For 13 films with (11-20) faces that contain silver, I calculated the mean nearest-neighbour distance, density of states near the Fermi level and work function with PBE, using VASP. The values are collected below.

```
crystal           crystal structure                    film  mean nearest-neighbour distance (Å)  DOS within 0.2 eV of the Fermi level (states/eV per atom)  work function (eV)
Al3CoNiAg(11-20)               P3m1                   8.4 Å                               2.4832                                                       0.61               4.672
AgRu(11-20)                 WC type                   4.0 Å                               2.5549                                                       1.73               4.375
InAgAu3(11-20)                 P3m1                   6.9 Å                               2.7788                                                       0.41               4.589
NiAg(11-20)                 WC type                   6.8 Å                               2.5010                                                       1.17               4.325
AgW2(11-20)               CdI2 type                   4.6 Å                               2.5956                                                       0.96               4.877
In3NiAg(11-20)                 P3m1                   7.0 Å                               2.7190                                                       0.48               4.174
LiAg2Au3(11-20)                   –  9 Å, Li at the surface                               2.8218                                                       0.32               3.843
CdAg2Au3(11-20)                   –  9 Å, Cd at the surface                               2.8513                                                       0.33               4.224
InAg3(11-20)                  P-6m2                   9.2 Å                               2.8587                                                       0.35               4.048
AlCuAg(11-20)                   R3m                   5.7 Å                               2.5195                                                       0.38               4.099
AgSbTe2(11-20)                 R-3m                   6.5 Å                               2.9224                                                       0.45               4.598
Al2CuAg(11-20)                  R3m                   4.3 Å                               2.5379                                                       0.40               4.206
AgSnTeSe(11-20)                 R3m                   4.2 Å                               2.6912                                                       0.60               4.915
```

The density of states near the Fermi level ranges from 0.32 states/eV per atom for LiAg2Au3(11-20) to 1.73 states/eV per atom for AgRu(11-20). Crystals with a larger work function tend to have a higher density of states near the Fermi level as well, although the trend is not strict. An exception is AgSnTeSe(11-20): its work function (4.915 eV) is larger than that of AgRu(11-20) (4.375 eV), yet its density of states near the Fermi level (0.60 states/eV per atom) is lower than that of AgRu(11-20) (1.73 states/eV per atom). AgSbTe2(11-20) and NiAg(11-20) form a further exception: AgSbTe2(11-20) has the larger work function (4.598 eV against 4.325 eV), yet its density of states near the Fermi level of 0.45 states/eV per atom is lower than the 1.17 states/eV per atom of NiAg(11-20).